Computed density and volume per atom for a set of elemental crystals

The following table contains calculated density and volume per atom for 7 elemental crystals. All calculations used PW91 and were run in VASP 6.6.1.

| crystal | density (g/cm³) | volume per atom (Å³) |
|---|---|---|
| Si (P6/mmm) | 3.07 | 15.2 |
| C (P6_3/mmc) | 3.49 | 5.7 |
| Ge (P6_3/mmc) | 5.04 | 23.9 |
| Hf (hcp) | 13.24 | 22.4 |
| Au (fcc) | 18.11 | 18.1 |
| W (bcc) | 18.79 | 16.2 |
| Os (hcp) | 21.91 | 14.4 |

Within this set, the density shows no systematic dependence on the volume per atom. The density is the mean atomic mass divided by the volume per atom. With the mass in u and the volume in Å³, multiplying by 1.6605 gives the density in g/cm³. Across the table, the volume per atom is largest for Ge (23.9 Å³) and smallest for C (5.7 Å³).